Calculated volume per atom and lattice parameter b in crystals of space group Pm that contain selenium

Calculations with r2SCAN+D3(BJ) in VASP gave volume per atom and lattice parameter b for 15 crystals of space group Pm that contain selenium. The table collects the results.

| crystal | volume per atom (Å³) | b (Å) |
|---|---|---|
| YTaSe6 | 23.5 | 3.68 |
| ReSeS | 19.2 | 3.08 |
| Mo4Te6SeS | 23.7 | 3.46 |
| NbPtTe2Se2 | 24.4 | 3.70 |
| Sb4Se3S3 | 26.0 | 3.91 |
| BiSb3Te2Se4 | 29.5 | 4.13 |
| NbMo3Se2S6 | 18.8 | 3.25 |
| Zr2Sn2Se3S5 | 24.3 | 3.71 |
| Nb2W2Te3Se5 | 23.2 | 3.46 |
| YTaSe5S | 23.2 | 3.66 |
| Mo2Te3Se | 24.5 | 3.43 |
| Ti4Te5Se3 | 25.7 | 3.67 |
| TaWSe2S2 | 20.0 | 3.32 |
| Bi4Sb4TeSe5S6 | 27.0 | 4.03 |
| GaIn3Se4 | 28.2 | 3.95 |

The lattice parameter b is largest for BiSb3Te2Se4 (4.13 Å). It is smallest for ReSeS (3.08 Å). The table shows a tendency. As the volume per atom grows, the lattice parameter b mostly grows as well. One exception is Mo2Te3Se. Its volume per atom of 24.5 Å³ exceeds the 23.5 Å³ of YTaSe6. Its lattice parameter b, 3.43 Å, is nevertheless smaller than the 3.68 Å of YTaSe6. Averaged over the 3 crystals that contain antimony, the lattice parameter b is 4.02 Å. Averaged over the others, it is 3.53 Å.